# Crystals that contain sulfur and their calculated elastic constant C33, bulk modulus and volume per atom

The table below lists 9 crystals that contain sulfur with their elastic constant C33, bulk modulus and volume per atom. All of these values come from MACE-MPA-0 calculations run in MACE 0.3.16.

```
crystal    structure  C33 (GPa)  bulk modulus (GPa)  volume per atom (Å³)
VS            I4_1md     257.86               161.6                  13.0
BaTiSO2       P4/mmm     189.89               112.4                  16.4
MgNi4S6          R-3     152.95                98.3                  15.0
TiCdSO2       P4/mmm     148.74               116.7                  14.9
CaIrSO2       P4/mmm     130.07               129.1                  15.3
GaInS3           R32     124.41                79.9                  20.7
Zn3HgSeS3       P3m1     116.43                59.7                  22.7
Ga2SiS         I-42d      79.23                63.0                  21.9
TlCdSbS          R3m      62.52                39.3                  32.5
```

Of all the crystals here, TlCdSbS has the largest volume per atom, at 32.5 Å³, and VS has the smallest, at 13.0 Å³. If you sort by volume per atom, the bulk modulus tends to drop as you go along. It is a tendency, not a strict rule. BaTiSO2 and MgNi4S6 go against the trend. BaTiSO2 has the larger volume per atom of the two (16.4 Å³ versus 15.0 Å³), but its bulk modulus of 112.4 GPa is higher than the 98.3 GPa we get for MgNi4S6. If we split the table, the 3 crystals that contain oxygen average 15.5 Å³ in volume per atom, and the others average 21.0 Å³.